The following table reports calculated values of the band gaps for 15 crystals that contain gallium, obtained at the LDA level in Quantum ESPRESSO 7.5. The geometries entering these calculations stem from an earlier relaxation with r2SCAN+D3(BJ). The column of mean atomic masses derives from the formulas and not from the calculations.

\begin{tabular}{lrr}
\hline
crystal & band gap (eV) & mean atomic mass (u) \\
\hline
GaN5O14 (I-4) & 1.587 & 18.2 \\
AlGa2B3N6 (P3m1) & 0.000 & 23.6 \\
GaBN2 (Pmm2) & 2.022 & 27.1 \\
MgGa2SiO6 (P-6m2) & 1.007 & 28.8 \\
Ga2CuSiO6 (P-6m2) & 0.000 & 32.7 \\
ZnGa2GeO6 (P-6m2) & 0.000 & 37.3 \\
AlGa2InO6 (Cm) & 2.280 & 37.7 \\
GaInO3 (Cmc2\_1) & 1.567 & 46.5 \\
ZnGa2S4 (I-4) & 2.232 & 47.6 \\
GaS (NiAs type) & 0.000 & 50.9 \\
Ga2SeS (P3m1) & 0.997 & 62.6 \\
GaSe (C2/m) & 0.584 & 74.3 \\
Ga4TeSe2S (P3m1) & 0.254 & 74.6 \\
GaInSe2 (P3m1) & 0.308 & 85.6 \\
Ga2TeSe (P-6m2) & 0.000 & 86.5 \\
\hline
\end{tabular}

Within this table, the mean atomic mass and the band gap show no clear relation to each other. ZnGa2GeO6 and AlGa2InO6 have nearly the same mean atomic mass, 37.3 u and 37.7 u, but clearly different band gaps, 0.000 eV and 2.280 eV. Some of the crystals considered here exist only on paper, and calculations of this kind do not reveal whether all of them can be made.